Elastic constant C11, elastic constant C12, mean nearest-neighbour distance and elastic constant C44 of crystals of two elements

For 7 crystals of two elements, the elastic constant C11, elastic constant C12, mean nearest-neighbour distance and elastic constant C44 were computed at the RPBE level in VASP and are listed here.

| crystal | structure | C11 (GPa) | C12 (GPa) | mean nearest-neighbour distance (Å) | C44 (GPa) |
|---|---|---|---|---|---|
| YS | rock salt | 211.7 | 25 | 2.7856 | 21.94 |
| RuGe | CsCl type | 375.3 | 115 | 2.6462 | 41.59 |
| MnZn | CsCl type | 46.9 | 59 | 2.6394 | 96.84 |
| SiGe | zinc blende | 124.4 | 42 | 2.4483 | 64.88 |
| CoSi | CsCl type | 183.0 | 196 | 2.4267 | 65.94 |
| AlN | rock salt | 401.0 | 163 | 2.0458 | 298.93 |
| TiO2 | rutile | 238.4 | 145 | 1.9710 | 110.50 |

- There was a general trend in the table for the mean nearest-neighbour distance to be smaller when the elastic constant C44 was higher.
- An exception to this was found in MnZn compared with SiGe: 96.84 GPa against 64.88 GPa for the elastic constant C44, which is higher for MnZn, but 2.6394 Å against 2.4483 Å for the mean nearest-neighbour distance, which is larger for MnZn.
- Of the crystals in the table, YS had the largest mean nearest-neighbour distance (2.7856 Å) and TiO2 the smallest mean nearest-neighbour distance (1.9710 Å).